The table lists the calculated densities of states near the Fermi level of 9 crystals that contain oxygen, obtained at the WC level with FLEUR. Before these calculations, the crystal structures had been relaxed with PBEsol. The mean atomic mass in the table was not a result of the calculations. It followed directly from the chemical formula.

| crystal | mean atomic mass (u) | DOS within 0.2 eV of the Fermi level (states/eV per atom) |
|---|---|---|
| VO2 (rutile) | 27.6 | 0.50 |
| MnO (rock salt) | 35.5 | 0.53 |
| TiCuO2 (R-3m) | 35.9 | 0.56 |
| CoO (rock salt) | 37.5 | 2.02 |
| NbO2 (rutile) | 41.6 | 0.49 |
| CdCoO3 (P4/mmm) | 43.9 | 0.56 |
| BaCaNb2O6 (P4/mmm) | 45.9 | 0.24 |
| KLaRu2O6 (P4/mmm) | 47.6 | 0.68 |
| RuSbO3 (R3c) | 54.2 | 0.46 |

At one end of the range was CoO, with a density of states near the Fermi level of 2.02 states/eV per atom. At the other was BaCaNb2O6, with 0.24 states/eV per atom. Knowing the density of states near the Fermi level of a crystal here said little about its mean atomic mass.